For 10 sheets that contain selenium, effective hole mass and band gap were computed. The method was LDA, and the program was SIESTA. The table shows the results. Before these calculations, the structures had been relaxed with r2SCAN+D3(BJ).

```
crystal               form  hole mass (mₑ)  band gap (eV)
In2SeS        single layer             3.6          1.604
GaInSe2       single layer             3.2          1.529
MoTeSe            2 layers             1.6          0.604
WMoSe2S2          3 layers             0.9          0.977
SnSeS             5 layers             0.7          0.432
Sb4Se3S3      single layer             0.4          0.956
Ga3In3Te2Se4  single layer             0.3          1.278
Hf2Se3S           3 layers             0.2          0.457
ZrHf4Se10         2 layers             0.2          0.491
HfSeS             5 layers             0.2          0.502
```

Crystals with a larger effective hole mass mostly have a larger band gap as well. MoTeSe and Ga3In3Te2Se4 break the trend. The effective hole mass is larger for MoTeSe (1.6 mₑ) than for Ga3In3Te2Se4 (0.3 mₑ). The band gap is smaller for MoTeSe (0.604 eV) than for Ga3In3Te2Se4 (1.278 eV).

The band gap is largest for In2SeS (1.604 eV) and smallest for SnSeS (0.432 eV). Split the table by whether the crystals contain indium. The 3 that do have a mean band gap of 1.470 eV. The others have a mean of 0.631 eV.